Distance to the site's neighbours and change in volume per atom, computed for lead-doped crystals

Here are 8 lead-doped crystals, and for each one we've got the distance to the site's neighbours and change in volume per atom, computed with MACE-MPA-0 using MACE.

| crystal | crystal structure | defect | mean distance to neighbours (Å) | change in volume (%) |
|---|---|---|---|---|
| MnO2 | P4_2nm | Pb-doped, cell of 36 atoms | 2.1065 | 4.753 |
| AlBN2 | P3m1 | Pb-doped, cell of 36 atoms | 2.0934 | 4.490 |
| Al2PN | R3m | Pb-doped, cell of 28 atoms | 2.2866 | 2.800 |
| Li3TlTe3 | Pm-3m | Pb-doped, cell of 56 atoms | 3.0516 | 0.232 |
| In2PN | P-4m2 | Pb-doped, cell of 32 atoms | 2.5391 | 1.430 |
| InNi3Sn2 | P6/mmm | Pb-doped, cell of 36 atoms | 2.6961 | 0.608 |
| In2S3 | R-3c | Pb-doped, cell of 30 atoms | 2.8224 | 1.744 |
| Al2In2SbAs3 | R3m | Pb-doped, cell of 32 atoms | 2.8317 | 2.172 |

Distance to the site's neighbours and change in volume per atom mostly pull in opposite directions in this table. It doesn't hold for Pb-doped Al2In2SbAs3 compared with Pb-doped In2PN. Its distance to the site's neighbours is larger (2.8317 Å against 2.5391 Å), yet its change in volume per atom, at 2.172 %, is larger than that of Pb-doped In2PN, at 1.430 %.